## Table of minimum direct gaps, crystals of space group R3m

Calculated values of minimum direct gaps follow for 7 crystals of space group R3m. Method: HSE06. Program: VASP. Structures were not relaxed in these runs. They had been relaxed earlier with rev-vdW-DF2. Mean atomic mass comes from the chemical formula, not from the calculations.

```
crystal    mean atomic mass (u)  minimum direct gap (eV)
TaPb3PO8                  73.96                     4.06
Sc2TeSe2                  75.09                     1.90
ZnSnO3                    46.42                     1.21
GaTe                      98.66                     1.09
BiSbTe2Se                132.98                     0.63
GeBiSbSe4                102.75                     0.51
GeBi2Se4                 115.21                     0.47
```

The trend is negative. Crystals whose mean atomic mass is higher usually show a smaller minimum direct gap. TaPb3PO8 and ZnSnO3 do not fit. With 73.96 u against 46.42 u, TaPb3PO8 has the higher mean atomic mass. Its minimum direct gap, 4.06 eV, is nonetheless larger than that of ZnSnO3, 1.21 eV.